We calculated the mean nearest-neighbour distance and maximum zone-centre phonon frequency without LO shift of 9 crystals that contain nitrogen with LAK as implemented in VASP 6.6.1, and the table that follows reports the values obtained. The mean atomic mass in the table is not a result of the calculations but follows directly from the chemical formula.

| crystal | structure | mean nearest-neighbour distance (Å) | max. phonon at Γ, no LO shift (cm⁻¹) | mean atomic mass (u) |
|---|---|---|---|---|
| Ca2AuN | Heusler | 2.937 | 232.1 | 72.78 |
| Ca2NF | P-3m1 | 2.454 | 539.5 | 28.29 |
| ScN | rock salt | 2.265 | 314.8 | 29.48 |
| YScAlN3 | P3m1 | 2.234 | 680.7 | 33.81 |
| NbN | rock salt | 2.227 | 375.2 | 53.46 |
| TaN | rock salt | 2.219 | 378.4 | 97.48 |
| InN | zinc blende | 2.191 | 450.3 | 64.41 |
| Sc2AlN3 | P-3m1 | 2.176 | 722.3 | 26.49 |
| MgGeN2 | P3m1 | 1.892 | 833.9 | 31.24 |

The maximum zone-centre phonon frequency without LO shift of MgGeN2, 833.9 cm⁻¹, is the highest in the set, whereas that of Ca2AuN, 232.1 cm⁻¹, is the lowest. A general tendency emerges from the data, in that a smaller mean nearest-neighbour distance is usually found in crystals with a higher maximum zone-centre phonon frequency without LO shift.

Not all crystals follow the trend, as Ca2NF and NbN show. The maximum zone-centre phonon frequency without LO shift is higher for Ca2NF (539.5 cm⁻¹ versus 375.2 cm⁻¹), but the mean nearest-neighbour distance of Ca2NF, 2.454 Å, is larger than that of NbN, 2.227 Å. The same kind of deviation also occurs for YScAlN3 relative to TaN, where a higher maximum zone-centre phonon frequency without LO shift (680.7 cm⁻¹ versus 378.4 cm⁻¹) is accompanied by a mean nearest-neighbour distance that is larger (2.234 Å versus 2.219 Å).